Net spin moments per atom for crystals of space group I4/mmm

This table holds calculated net spin moments per atom of 11 crystals of space group I4/mmm. Method: PBEsol, program: SIESTA 5.4.2. All geometries come from an earlier relaxation with r2SCAN. Unlike the other columns, mean atomic mass needs no calculation beyond the formula. These results say nothing about whether every listed crystal can be made, and some have never existed outside of paper.

```
crystal	mean atomic mass (u)	net moment per atom (μB)
Ba2Fe2Se2Br2O	80.0	0.87
Y2NiO4	42.9	0.12
In2FeF4	51.6	0.57
Fe2CoPt5	143.3	1.26
Ba2Fe2H2Se2O	62.5	0.89
Ba2Fe2Se2OF2	66.5	0.89
Sr2VO4	41.5	0.12
MnIn2F4	51.5	0.71
In2NiF4	52.0	0.29
CrIn2F4	51.1	0.53
Ga2NiO4	37.4	0.08
```

Net spin moment per atom ranges from 0.08 μB for Ga2NiO4 to 1.26 μB for Fe2CoPt5. Crystals with a higher mean atomic mass mostly have a larger net spin moment per atom as well. The trend fails for In2NiF4 against MnIn2F4. Mean atomic mass: 52.0 u and 51.5 u. Net spin moment per atom: 0.29 μB and 0.71 μB. So In2NiF4 has the higher mean atomic mass, yet its net spin moment per atom is smaller.